The table lists the mean nearest-neighbour distance, density and formation energy of 11 crystals of space group C222, calculated with PET-MAD-S 1.6 in UPET. The mean atomic mass is not a result of the calculations but follows from the formula.

| crystal | mean atomic mass (u) | mean nearest-neighbour distance (Å) | density (g/cm³) | formation energy (eV/atom) |
|---|---|---|---|---|
| CuAuSn8 | 121.0 | 2.79 | 8.103 | 0.09 |
| Ge2BiSb3Te8 | 124.3 | 3.00 | 6.377 | 0.00 |
| Al8Cu2AgAu | 54.0 | 2.58 | 5.625 | -0.09 |
| Ge2BiSb3Se8 | 96.5 | 2.82 | 5.989 | -0.15 |
| Ge2BiSb3S8 | 69.7 | 2.70 | 4.889 | -0.18 |
| Ga2In4As4PN | 78.6 | 2.37 | 5.531 | -0.29 |
| Ti2NbGe6 | 69.4 | 2.64 | 7.263 | -0.37 |
| In3As2P | 87.5 | 2.59 | 5.289 | -0.38 |
| ZrTi2NbSi6Ge2 | 49.5 | 2.59 | 5.405 | -0.48 |
| Ti2MoSi6 | 40.0 | 2.53 | 4.898 | -0.49 |
| Sr2YTaF12 | 42.1 | 2.11 | 4.967 | -4.07 |

Most crystals with a higher mean atomic mass also show a larger mean nearest-neighbour distance. Compared with ZrTi2NbSi6Ge2, Ga2In4As4PN goes against the tendency. Its mean atomic mass is higher (78.6 u against 49.5 u), but its mean nearest-neighbour distance is smaller (2.37 Å against 2.59 Å). The mean nearest-neighbour distance grows steadily along Ge2BiSb3S8 2.70 Å, Ge2BiSb3Se8 2.82 Å, Ge2BiSb3Te8 3.00 Å, where one element moves down its group. The values of mean nearest-neighbour distance span from 3.00 Å for Ge2BiSb3Te8 down to 2.11 Å for Sr2YTaF12.